The table below lists the mean nearest-neighbour distance and band gap of 9 films that contain tin. All values were calculated with r2SCAN in VASP.

\begin{tabular}{lrrrr}
\hline
crystal & crystal structure & film & mean nearest-neighbour distance (Å) & band gap (eV) \\
\hline
GeSn(100) & C2/m & 8.1 Å & 2.659 & 0.000 \\
ZnSnSb2(110) & I-42d & 6.7 Å & 2.684 & 0.000 \\
SnSiO4(100) & Pmn2\_1 & 4.4 Å & 1.729 & 0.278 \\
PdSn(100) & Pnma & 12.2 Å & 2.676 & 0.000 \\
MgSnAs2(110) & I-42d & 6.5 Å & 2.577 & 0.704 \\
HfSnO4(100) & Cmmm & 13.4 Å & 2.020 & 2.001 \\
GeSnO4(100) & P-42\_1m & 4.6 Å & 1.802 & 3.168 \\
InAgSn(11-20) & P3m1 & 5.2 Å & 2.843 & 0.000 \\
Sn4PbTe4Se(100) & I4/mmm & 6.6 Å & 2.955 & 0.000 \\
\hline
\end{tabular}

In most cases, a crystal with a larger mean nearest-neighbour distance has a smaller band gap. HfSnO4(100) departs from this tendency: its mean nearest-neighbour distance is larger than that of SnSiO4(100) (2.020 Å against 1.729 Å), yet its band gap is larger (2.001 eV against 0.278 eV). Looking at the mean nearest-neighbour distance, the two ends of the range are Sn4PbTe4Se(100) with 2.955 Å and SnSiO4(100) with 1.729 Å.